Below are 7 sheets that contain gallium, each with its mean nearest-neighbour distance, electron affinity and band gap as calculated with r2SCAN+rVV10 in the unnamed code.

```
crystal             form  mean nearest-neighbour distance (Å)  electron affinity (eV)  band gap (eV)
GaIn5Te6    single layer                               2.7522                    3.77          1.862
Ga3SeS2     single layer                               2.3516                    3.54          2.739
Li3Ga2InS6  single layer                               2.3472                    4.36          2.889
Li3ScGa2S6  single layer                               2.3404                    4.42          2.806
Li3Ga2FeS6  single layer                               2.3261                    5.85          0.974
Li3AlGa2S6  single layer                               2.3202                    4.09          3.217
AlGa2N3         3 layers                               1.8112                    3.21          2.547
```

We find no clear link between the mean nearest-neighbour distance and the band gap in this set.